Zinc interstitials: calculated maximum shift of a host atom and defect formation energy

The following table gives calculated values of maximum shift of a host atom and defect formation energy for 12 zinc interstitials. The calculations were carried out in MACE at the MACE-MPA-0 level.

```
crystal	crystal structure	defect	max. shift of a host atom (Å)	defect formation energy (eV)
ZnTe	wurtzite	Zn interstitial, cell of 37 atoms	0.083	1.3
MgZnSe2	P3m1	Zn interstitial, cell of 37 atoms	0.153	1.7
Zn3Cd2S5	R3m	Zn interstitial, cell of 31 atoms	0.172	2.2
MgZn2Te3	Pmm2	Zn interstitial, cell of 25 atoms	0.205	1.6
Zn2SeS	P-4m2	Zn interstitial, cell of 33 atoms	0.224	2.2
MgZnGe2O6	R3	Zn interstitial, cell of 41 atoms	0.285	2.8
MgZnO2	Pmn2_1	Zn interstitial, cell of 33 atoms	1.057	3.7
Zn5CdO6	P3m1	Zn interstitial, cell of 37 atoms	1.315	1.7
Mg3ZnO4	P-6m2	Zn interstitial, cell of 33 atoms	1.609	4.9
ZnCdO2	R3m	Zn interstitial, cell of 29 atoms	1.945	0.9
Zn4SiGeO8	I-4	Zn interstitial, cell of 29 atoms	2.325	3.3
MnZnS2	Cm	Zn interstitial, cell of 33 atoms	2.704	0.7
```

Sorting the crystals by maximum shift of a host atom does not bring their defect formation energy into any recognizable order. The maximum shift of a host atom spans a range from 0.083 Å for the Zn interstitial in ZnTe up to 2.704 Å for the Zn interstitial in MnZnS2. Splitting the table into the 6 crystals that contain oxygen and the rest, we obtain mean maximum shift of a host atom values of 1.423 Å and 0.590 Å, respectively. Each defect is taken as neutral, and its energy is counted for atoms exchanged with the pure elements.